SIESTA 5.4.2 calculations with WC gave the band gaps of the 10 crystals that contain indium set out in the table. The crystal structures had been relaxed beforehand with r2SCAN. No calculation was needed for the mean atomic mass, which is fixed by the formula. Band gaps calculated with WC are usually smaller than measured ones.

| crystal | band gap (eV) | mean atomic mass (u) |
|---|---|---|
| Al5InN6 (P2/m) | 3.4 | 28 |
| ScAlInN3 (P3m1) | 1.6 | 38 |
| Sc2AlInN4 (Cmmm) | 0.8 | 36 |
| YSc2InN4 (Cmmm) | 0.7 | 44 |
| YScInN3 (I4mm) | 0.6 | 48 |
| In7Sb2As5 (R3m) | 0.0 | 102 |
| In4Cu4Se5S3 (Imm2) | 0.0 | 75 |
| Al2In4PN5 (P3m1) | 0.0 | 51 |
| V2Zn5In (C222) | 0.0 | 68 |
| In2Ge (antifluorite) | 0.0 | 101 |

Averaged over the 4 crystals that contain aluminium, the band gap is 1.4 eV. For the remainder the average is 0.2 eV. On the whole, crystals with a larger band gap have a lower mean atomic mass. The tendency is not without exceptions. It does not hold for ScAlInN3 against Sc2AlInN4: band gap 1.6 eV against 0.8 eV, but mean atomic mass 38 u against 36 u, so the mean atomic mass of ScAlInN3 is higher.